What follows is a table of 9 films that contain germanium together with their surface energy relative to the bulk and H2 and electron affinity. The values are not measured but calculated, using PBEsol as implemented in GPAW.

```
crystal         crystal structure              film  surface energy against bulk and H2 (J/m²)  electron affinity (eV)
GeSn(10-10)              wurtzite   7.5 Å, H-capped                                      0.373                     3.7
Si3Ge2(001)                  C2/m  16.0 Å, H-capped                                      0.410                     3.9
SiGe(100)                    Pmma   5.9 Å, H-capped                                      0.260                     3.2
Si3Ge2Sn(010)                Imm2   4.0 Å, H-capped                                      0.259                     3.3
SiGe3Sn2(010)                  Cm   8.4 Å, H-capped                                      0.355                     3.5
SiGeSn2(11-20)                R3m   8.6 Å, H-capped                                      0.372                     3.6
SiGe4Sn(100)                 Imm2   4.1 Å, H-capped                                      0.325                     3.4
Ge5Sn(010)                   Imm2  18.5 Å, H-capped                                      0.390                     4.0
Ge3Sn(11-20)                  R3m   8.4 Å, H-capped                                      0.356                     3.7
```

A tendency can be seen between the two properties, in that a higher surface energy relative to the bulk and H2 usually comes with a larger electron affinity. The tendency does not hold everywhere. Compared with Ge5Sn(010), Si3Ge2(001) has the higher surface energy relative to the bulk and H2 (0.410 J/m² against 0.390 J/m²) but an electron affinity that is smaller, 3.9 eV against 4.0 eV. The electron affinities range from 3.2 eV for SiGe(100) up to 4.0 eV for Ge5Sn(010).